In VASP, with PBEsol, the outward shift of the neighbours, defect formation energy and maximum shift of a host atom were calculated for 15 point defects in crystals that contain silver, and the table reports the results.

```
crystal,crystal structure,defect,mean outward shift of neighbours (Å),defect formation energy (eV),max. shift of a host atom (Å)
NaAg2IBr2,P3m1,"I vacancy, cell of 23 atoms",-0.46,2.36,0.94
Ba2Ag2CS,P-6m2,"Ba vacancy, cell of 23 atoms",-0.32,1.65,0.79
InFe4AgO8,I-4m2,"O vacancy (next to 1 Ag and 3 Fe), cell of 27 atoms",-0.21,2.00,0.68
Li2ScAg2,C2/m,"Sc vacancy, cell of 29 atoms",-0.15,0.96,0.51
CrAgS2,R3m,"S vacancy (6-fold site), cell of 27 atoms",-0.19,2.06,0.45
Ag3SbS3,R3c,"Ag-on-Sb antisite, cell of 28 atoms",-0.02,1.74,0.29
SrAg4SbAs,R3m,"Ag vacancy (6-fold site), cell of 27 atoms",-0.19,0.28,0.22
GaInAg2Se4,C2,"Ga vacancy, +2.4% biaxial strain in the (110) plane, cell of 31 atoms",-0.09,3.44,0.21
Hf4Al6AgAu,C2/m,"Au-on-Hf antisite (next to 2 Ag, 9 Al, 1 Au and 4 Hf), cell of 36 atoms",0.02,0.80,0.15
Zn2AgAu,Heusler,"Ag vacancy, cell of 31 atoms",-0.14,0.28,0.14
Ag3Ir3W4Mo2,Pm,"Mo vacancy (next to 4 Ag, 4 Ir, 1 Mo and 3 W), cell of 23 atoms",-0.02,1.95,0.11
Cs2RbAgF6,Fm-3m,"Cs-on-Rb antisite, cell of 40 atoms",0.06,0.17,0.09
Al3Cu3AgPt5,P2/m,"Cu-on-Al antisite (next to 4 Cu and 8 Pt), cell of 24 atoms",0.00,1.71,0.07
Cu2AgPd,P4/mmm,"Cu-on-Ag antisite, cell of 32 atoms",-0.05,-0.08,0.06
CdAg,CsCl type,"Cd-on-Ag antisite, cell of 32 atoms",0.05,0.32,0.05
```

Of all entries, the Cs-on-Rb antisite in Cs2RbAgF6 shows the largest outward shift of the neighbours and the I vacancy in NaAg2IBr2 the smallest, with 0.06 Å and −0.46 Å respectively. Where the maximum shift of a host atom is larger, the outward shift of the neighbours is usually smaller. The tendency does not hold for the Au-on-Hf antisite in Hf4Al6AgAu and the Cu-on-Ag antisite in Cu2AgPd. Of the two, the Au-on-Hf antisite in Hf4Al6AgAu has the larger maximum shift of a host atom (0.15 Å against 0.06 Å), while its outward shift of the neighbours is larger: 0.02 Å against −0.05 Å. All defects are taken as neutral, with energies referred to atoms exchanged with the pure elements.